Static permittivity, minimum optical phonon frequency, electronic permittivity and volume per atom for a set of crystals that contain aluminium

We calculate the static permittivity, minimum optical phonon frequency, electronic permittivity and volume per atom of 6 crystals that contain aluminium with PBE, using Quantum ESPRESSO, and collect the values in the table below.

```
crystal    structure  static relative permittivity  min. optical phonon at Γ (cm⁻¹)  electronic relative permittivity  volume per atom (Å³)
AlGa3O6           R3                            15                           157.47                              4.20                  9.75
AlBN2             Cm                            11                           123.86                              5.13                  8.25
Al2GaInN4      P-42m                            10                           151.33                              5.75                 12.14
ScAl3N4        P-43m                            10                           269.08                              5.34                 11.60
AlCuO2          R-3m                            10                           151.58                              5.62                 10.25
AlAsO4           I-4                             4                           133.90                              2.45                 17.02
```

The table shows a general tendency for the static permittivity to decrease as the volume per atom increases, although not in every case. AlGa3O6 and AlBN2 go against this tendency: AlGa3O6 has the larger volume per atom (9.75 Å³ against 8.25 Å³), yet its static permittivity is higher (15 against 11). The volume per atom ranges from 8.25 Å³ for AlBN2 to 17.02 Å³ for AlAsO4.

Volumes from PBE tend to exceed measured ones a little, which makes the densities slightly too low.